### Work function and density of states near the Fermi level of films with (100) faces

Here are 7 films with (100) faces, each with its work function and density of states near the Fermi level. The numbers come from calculations with optB88-vdW, run in CP2K. These calculations start from structures relaxed with r2SCAN.

```
crystal	crystal structure	film	work function (eV)	DOS within 0.2 eV of the Fermi level (states/eV per atom)
Nb2C(100)	Pnma	5.4 Å	3.554	1.03
Ta8Pt(100)	I4/mmm	4.8 Å	3.958	1.14
Nb8Au(100)	I4/mmm	19.3 Å	4.043	1.07
SrCu2Sb2(100)	P4/nmm	6.8 Å	4.236	0.42
NiSi(100)	Pmmn	4.4 Å	4.705	0.34
WSiGe(100)	I4mm	8.1 Å	4.918	0.54
RuB2(100)	Pmmn	8.6 Å	5.253	0.29
```

RuB2(100) has the largest work function in the table. The smallest belongs to Nb2C(100). As a rule, the density of states near the Fermi level is lower where the work function is larger. Ta8Pt(100) and Nb2C(100) break the pattern. The work function of Ta8Pt(100), 3.958 eV, is larger than the 3.554 eV of Nb2C(100). Even so, its density of states near the Fermi level is higher: 1.14 states/eV per atom against 1.03 states/eV per atom.